### Crystals of space group R3 that contain oxygen: minimum direct gaps

For 12 crystals of space group R3 that contain oxygen, the table gives the minimum direct gaps as calculated with HSE03 using VASP 6.6.1. Relaxation of the crystal structures was done first, with PBE. Mean atomic masses come from the chemical formulas, not from the calculations.

| crystal | minimum direct gap (eV) | mean atomic mass (u) |
|---|---|---|
| Fe2SnPbO6 | 2.1 | 53 |
| LiTa2CuO6 | 2.2 | 53 |
| KLiTa2O6 | 3.8 | 50 |
| NaLiTa2O6 | 4.5 | 49 |
| ScIn3O6 | 3.4 | 49 |
| AlIn3O6 | 3.0 | 47 |
| YGa2InO6 | 3.7 | 44 |
| LaYCr2O6 | 4.2 | 43 |
| MgZnSn2O6 | 3.4 | 42 |
| Y2ScAlO6 | 6.0 | 35 |
| MgZnGe2O6 | 4.4 | 33 |
| MgZnSi2O6 | 6.1 | 24 |

As a rule, the mean atomic mass is lower where the minimum direct gap is larger, with some exceptions. One exception is NaLiTa2O6. It has a larger minimum direct gap than MgZnSn2O6, 4.5 eV against 3.4 eV, but a higher mean atomic mass, 49 u against 42 u. KLiTa2O6 and AlIn3O6 form a further exception: KLiTa2O6 has the larger minimum direct gap (3.8 eV against 3.0 eV), yet its mean atomic mass is higher than that of AlIn3O6 (50 u against 47 u). At 6.1 eV, the minimum direct gap of MgZnSi2O6 is the largest in the table. That of Fe2SnPbO6, at 2.1 eV, is the smallest.